**Crystals that contain indium compared by net spin moment per atom and band gap on the k-point mesh**

None of the numbers in this table were measured. They are the net spin moment per atom and band gap on the k-point mesh of 11 crystals that contain indium, computed with r2SCAN in VASP. Before these calculations, each structure was relaxed with another method, PBE+U. Zero stands for any gap under 0.1 eV. Only the mean atomic mass does not come from the calculations, since it is determined by the formula.

| crystal | net moment per atom (μB) | gap on the k-point mesh (eV) | mean atomic mass (u) |
|---|---|---|---|
| InCo7O12 (Im-3) | 0.10 | 0.16 | 35.97 |
| Mn6InO8 (R-3m) | 1.76 | 0.00 | 38.16 |
| Mn3GaInO6 (Cm) | 0.00 | 0.24 | 40.49 |
| Mn3Zn2InO8 (R-3m) | 0.86 | 0.00 | 38.46 |
| Na2InNiF7 (Imma) | 0.00 | 2.81 | 32.04 |
| SrInCoO4 (P-6) | 0.19 | 0.79 | 46.48 |
| RbMnInF6 (Imma) | 0.00 | 1.75 | 41.02 |
| Mn2In2O7 (Fd-3m) | 0.55 | 1.33 | 41.05 |
| Ba4In2Fe2O9 (Fmmm) | 0.00 | 1.59 | 60.86 |
| Ba2MnInO5 (Ima2) | 0.44 | 0.00 | 58.27 |
| MnInFeO4 (Imma) | 0.00 | 0.94 | 41.37 |

There is a general tendency in the table for a larger net spin moment per atom to go along with a smaller band gap on the k-point mesh. The tendency does not hold everywhere. Compared with InCo7O12, Mn2In2O7 has a larger net spin moment per atom (0.55 μB against 0.10 μB) but a larger band gap on the k-point mesh (1.33 eV against 0.16 eV).